## Calculated values of shear modulus, mean nearest-neighbour distance and bulk modulus across crystals that contain indium

We report the shear modulus, mean nearest-neighbour distance and bulk modulus of 20 crystals that contain indium. Every value results from a calculation with PET-OMat-S in UPET.

```
crystal        structure  shear modulus (GPa)  mean nearest-neighbour distance (Å)  bulk modulus (GPa)
Al7InP8            P-3m1                29.99                                2.525               92.59
GaIn4N5              R3m                60.37                                2.116              124.46
AlIn5As4P2          Pmm2                29.18                                2.562               53.95
AlIn6Sb7              Cm                18.86                                2.822               41.13
In2CS                R3m                31.04                                2.300               62.21
In2Rh             P4/mmm                34.76                                2.771               85.28
InCu2Sn            P-6m2                20.91                                2.623               72.22
Nb15In             Pm-3m                18.99                                2.851              159.42
GaIn5As3P3          P31m                29.15                                2.546               53.86
InCoCu2             P4mm                29.13                                2.556              121.38
AlIn2Sb3           I-4m2                20.26                                2.792               39.80
Mn4In5Ni          P4/mmm                36.58                                2.826               67.56
AlGaIn2Sb2As2         Pm                25.30                                2.607               45.54
Zr2InTe3           P-3m1                15.09                                3.002               40.60
GaIn3Sb4             R3m                18.10                                2.805               38.36
Al2Ga3In3P8           C2                40.30                                2.416               70.78
AlGaIn4Sb6            Pm                19.09                                2.773               37.85
CaAlIn             P-4m2                26.42                                3.027               41.34
GaIn2SbN2           Imm2                35.00                                2.182               84.81
AlGa2In3As6           P1                29.69                                2.532               53.57
```

A larger mean nearest-neighbour distance mostly goes with a lower shear modulus in this set. One exception is Mn4In5Ni: its mean nearest-neighbour distance is larger than that of InCoCu2 (2.826 Å against 2.556 Å), yet its shear modulus is higher (36.58 GPa against 29.13 GPa).

These calculations do not show whether all of these crystals can be made, and some of them exist only on paper.